**Band gap, mean nearest-neighbour distance and formation energy of crystals that contain caesium, calculated values**

The table below gives the band gap, mean nearest-neighbour distance and formation energy of 14 crystals that contain caesium, all calculated with PBE in Quantum ESPRESSO 7.5. Band gaps calculated with PBE are usually smaller than measured ones.

| crystal | structure | band gap (eV) | mean nearest-neighbour distance (Å) | formation energy (eV/atom) |
|---|---|---|---|---|
| CsNa3 | P4/mmm | 0.000 | 3.851 | 0.041 |
| CsSrAl7Ge | P4mm | 0.000 | 2.839 | -0.072 |
| CsLiNb2Se6 | R32 | 0.000 | 2.658 | -0.716 |
| Cs2AgSbI6 | P4/mmm | 0.000 | 3.225 | -0.917 |
| CsPbI2Cl | P4/mmm | 1.550 | 3.287 | -1.280 |
| CsCaYTe3 | Cmcm | 1.460 | 3.158 | -1.352 |
| Cs2InSbBrCl5 | I4mm | 0.910 | 2.954 | -1.392 |
| Cs4TaBiBr12 | P-3m1 | 1.128 | 2.922 | -1.425 |
| CsKSnCl6 | F-43m | 2.470 | 2.751 | -1.533 |
| Cs4RbI3Br2 | P4/mmm | 3.549 | 3.879 | -1.710 |
| CsBr | CsCl type | 4.257 | 3.800 | -1.849 |
| Cs3RbBr2Cl2 | I4/mmm | 4.429 | 3.529 | -1.934 |
| CsSrBrCl2 | P4/mmm | 4.643 | 3.125 | -2.268 |
| CsPbF3 | R3c | 3.245 | 2.556 | -2.529 |

There is a tendency for the formation energy to be lower in crystals whose band gap is larger. CsPbI2Cl and Cs2InSbBrCl5 go against this. The band gap of CsPbI2Cl is larger (1.550 eV against 0.910 eV), but its formation energy is higher (-1.280 eV/atom against -1.392 eV/atom). Of the crystals in the table, CsNa3 has the highest formation energy, 0.041 eV/atom, and CsPbF3 the lowest formation energy, -2.529 eV/atom.